Using VASP 6.6.1 with PBE, we computed the volumes per atom for a set of 14 crystals of space group P-4m2, listed in the table that follows. Unlike the other columns, the mean atomic mass is taken straight from the formula.

| crystal | volume per atom (Å³) | mean atomic mass (u) |
|---|---|---|
| Na3H2 | 29.4 | 14 |
| Na5ZrO2 | 24.2 | 30 |
| NbIn2S3 | 21.3 | 70 |
| AlMo3C | 14.4 | 65 |
| Ga4PN3 | 13.7 | 44 |
| NaTlS2 | 28.9 | 73 |
| Cd3Te2 | 41.3 | 118 |
| Ti4Bi2Te | 22.5 | 105 |
| DyW2 | 22.6 | 177 |
| MgZn2TeS2 | 25.3 | 58 |
| ScSi5 | 22.7 | 31 |
| ZnSnN2 | 13.9 | 53 |
| AlIn2B2As | 18.1 | 59 |
| Zn5CdTe6 | 30.6 | 100 |

In this table, the mean atomic mass and the volume per atom show no clear relation to each other. Of all the crystals, 4 contain tellurium. Their mean volume per atom is 29.9 Å³, against 20.9 Å³ for the remaining ones.